# Minimum direct gaps of crystals that contain tantalum

This screening covered 16 crystals that contain tantalum. Their minimum direct gaps were computed with HSE06 in VASP and are collected in the table. The crystal structures used here had been relaxed beforehand with PBEsol. The mean atomic mass depends only on the formula, so it is not a result of the calculations.

```
crystal             mean atomic mass (u)  minimum direct gap (eV)
Rb4TaGaF12 (P-3m1)                    46                     6.19
K4TaGaCl12 (R-3m)                     46                     2.59
NaTaO3 (R3c)                          50                     4.23
NaTaO3 (Pnma)                         50                     4.09
TaNbO5 (I4mm)                         51                     2.65
Ta3VO10 (Amm2)                        54                     3.40
TaSbO5 (Pmmm)                         55                     2.79
TaSbO5 (I4mm)                         55                     3.79
YTaO4 (I4_1/a)                        56                     6.26
La2TaNbO8 (C2)                        57                     5.50
TaNbAg2O6 (R3)                        59                     3.29
Ta2O5 (C2/c)                          63                     4.84
Ta2O5 (Pmmn)                          63                     4.10
Ta2CdO6 (P4_2/mnm)                    63                     4.21
TaAgO3 (R-3c)                         67                     3.30
TaN (I4_1md)                          97                     1.42
```

Of all the crystals in the table, YTaO4 has the largest minimum direct gap (6.26 eV) and TaN has the smallest minimum direct gap (1.42 eV). The mean atomic mass and the minimum direct gap appear to vary independently here. With almost equal mean atomic mass, 55 u for TaSbO5 (Pmmm) and 56 u for YTaO4, the two crystals still differ clearly in minimum direct gap: 2.79 eV and 6.26 eV.